The table below lists the density of states near the Fermi level, change in volume per atom and distance to the site's neighbours of 9 point defects in crystals that contain carbon, all calculated with HSE06 in the unnamed plane-wave code.

| crystal | crystal structure | defect | DOS within 0.4 eV of the Fermi level (states/eV per atom) | change in volume (%) | mean distance to neighbours (Å) |
|---|---|---|---|---|---|
| Mo2C | P-31m | B-doped, cell of 27 atoms | 0.48 | 0.6 | 2.12 |
| Ta4AlC3 | P6_3/mmc | 12.5% Ti | 0.20 | -1.4 | 2.18 |
| TaC | rock salt | As-doped, cell of 54 atoms | 0.22 | 0.1 | 2.18 |
| Y8C3N | R-3m | 12.5% Hf | 0.52 | -4.1 | 2.21 |
| Zr5C3N2 | R-3m | Mo-doped, cell of 30 atoms | 0.20 | -1.4 | 2.30 |
| Nb2AlMo2C3 | P6_3/mmc | 4.17% P | 0.37 | 1.2 | 2.34 |
| TiC | rock salt | Cl-doped, cell of 54 atoms | 0.14 | 1.8 | 2.35 |
| Hf8CN4 | R-3m | S-doped, cell of 26 atoms | 0.35 | 2.9 | 2.41 |
| Ga2Mo2C | P6_3/mmc | Al-doped, cell of 40 atoms | 0.32 | 0.0 | 2.89 |

In this table there is no clear relation between the distance to the site's neighbours and the density of states near the Fermi level. Splitting the table, the mean density of states near the Fermi level is 0.39 states/eV per atom for the 3 crystals that contain molybdenum and 0.27 states/eV per atom for the remaining ones. No crystal in the table exceeds the density of states near the Fermi level of Y8C3N with 12.5% Hf, which is 0.52 states/eV per atom, and none falls below that of Cl-doped TiC, which is 0.14 states/eV per atom.